Minimum direct gaps of crystals of three elements

Calculated values of minimum direct gaps are reported here for 9 crystals of three elements. They were obtained with SIESTA at the BLYP level. The atomic positions and cell parameters used were those obtained from a previous PBE relaxation. The mean atomic mass is fixed by the chemical formula and is therefore not a result of the calculations.

```
crystal  structure  minimum direct gap (eV)  mean atomic mass (u)
ZnCdO2          Cm                     0.21                 52.45
MgZn4O5        R3m                     1.23                 36.58
ScInN2        P3m1                     1.25                 46.95
Mg3PbS4        R3m                     1.78                 51.04
CaZnO2          Cm                     2.04                 34.36
In3B5N8         C2                     2.28                 31.91
ScGaN2        P3m1                     2.36                 35.67
ScAlN2        P3m1                     3.18                 24.99
ScBO3         R-3c                     4.15                 20.75
```

Across the table, the minimum direct gap is largest for ScBO3 (4.15 eV) and smallest for ZnCdO2 (0.21 eV). Crystals with a higher mean atomic mass generally have a smaller minimum direct gap, although the trend is not without exceptions. The trend does not hold for Mg3PbS4 and MgZn4O5. The mean atomic mass is higher for Mg3PbS4 (51.04 u) than for MgZn4O5 (36.58 u), but the minimum direct gap of Mg3PbS4, 1.78 eV, is larger than the 1.23 eV of MgZn4O5.